Using SevenNet 0.13.0 with SevenNet-l3i5, the density and volume per atom were calculated for 17 crystals of four elements. The table below shows what came out. The column with the mean atomic mass is different from the others, because it depends only on the formula and not on any calculation.

| crystal | density (g/cm³) | mean atomic mass (u) | volume per atom (Å³) |
|---|---|---|---|
| CaZr2SnO6 (P4/mmm) | 4.97 | 43.7 | 14.6 |
| Lu3Al4InO12 (R3) | 7.51 | 47.0 | 10.4 |
| ScAl2InN4 (P3m1) | 4.33 | 33.7 | 12.9 |
| ZnCu2GeTe4 (I-4) | 5.75 | 96.9 | 28.0 |
| HfTiNiSi2 (I-4m2) | 7.50 | 68.2 | 15.1 |
| Na3Bi2PS6 (P-3m1) | 4.35 | 59.2 | 22.6 |
| Sr3LiTaO6 (R-3c) | 5.68 | 49.7 | 14.5 |
| HfGeN2O (Cm) | 6.11 | 59.0 | 16.0 |
| SrCaFe2O6 (P4/mmm) | 4.79 | 33.5 | 11.6 |
| Hf2NbPb3O9 (P4/mmm) | 9.46 | 81.0 | 14.2 |
| SiGeAs2O (Cc) | 4.21 | 53.3 | 21.0 |
| CuAgHgI4 (P222) | 5.52 | 125.7 | 37.8 |
| Na3CaLuSe4 (P-43m) | 3.61 | 66.7 | 30.7 |
| Y2TaNbO8 (C222) | 5.29 | 48.3 | 15.2 |
| BaSrHgAs2 (P3m1) | 6.03 | 115.1 | 31.7 |
| AlAgTeS (Cc) | 4.67 | 73.6 | 26.2 |
| TaCuAg2Te4 (P-42m) | 6.20 | 121.3 | 32.5 |

Among these crystals, the volume per atom is largest for CuAgHgI4, where it reaches 37.8 Å³. It is smallest for Lu3Al4InO12, at 10.4 Å³. In this table, a higher mean atomic mass mostly comes with a larger volume per atom. We should read this as a tendency, since not every pair of crystals follows it. One exception is given by Hf2NbPb3O9 and SiGeAs2O, with values of mean atomic mass of 81.0 u and 53.3 u and values of volume per atom of 14.2 Å³ and 21.0 Å³. Here the crystal with the higher mean atomic mass, Hf2NbPb3O9, has the smaller volume per atom. If we pick out the 3 crystals that contain copper, their mean volume per atom comes to 32.8 Å³. The others have a mean volume per atom of 18.3 Å³.